**Table of volume per atom, longitudinal speed of sound and Debye temperature for crystals that contain indium**

Volume per atom, longitudinal speed of sound and Debye temperature, calculated with SevenNet-l3i5 in SevenNet 0.13.0, for 12 crystals that contain indium. Values are below.

\begin{tabular}{lrrrr}
\hline
crystal & structure & volume per atom (Å³) & longitudinal speed of sound (km/s) & elastic Debye temperature (K) \\
\hline
YGa2InO6 & R3 & 12.0 & 6.36 & 460.7 \\
Al2GaIn5P8 & Fmm2 & 24.3 & 5.31 & 349.5 \\
ScInCu2O4 & C2/m & 13.6 & 5.69 & 367.0 \\
AlGa3In2Sb6 & Cm & 32.2 & 3.25 & 183.1 \\
Al2GaInSbN3 & P1 & 16.3 & 4.32 & 290.2 \\
Al2Ga5InP8 & I-4 & 21.5 & 5.79 & 385.8 \\
In2SiGeO7 & Cm & 12.9 & 6.21 & 444.7 \\
In2Pb2O5 & Ima2 & 16.8 & 3.57 & 235.9 \\
InPN2O & Cm & 13.7 & 5.75 & 399.5 \\
Eu3In2O5F2 & I4/mmm & 15.9 & 4.65 & 292.6 \\
LiInSnO4 & Pmc2\_1 & 12.6 & 5.44 & 428.9 \\
AlGaIn2Te3Se & Immm & 27.9 & 3.27 & 196.2 \\
\hline
\end{tabular}

For volume per atom, AlGa3In2Sb6 is at the top with 32.2 Å³ and YGa2InO6 at the bottom with 12.0 Å³. Trend: higher Debye temperature, smaller volume per atom. It holds for most rows, not all. Al2Ga5InP8 is an exception with respect to Eu3In2O5F2. Its Debye temperature is higher (385.8 K against 292.6 K), but its volume per atom is larger (21.5 Å³ against 15.9 Å³). Split the table. The 5 crystals that contain aluminium have a mean volume per atom of 24.4 Å³. The remaining ones have 13.9 Å³.

The calculations say nothing about whether each crystal can be made. Some of them exist only on paper.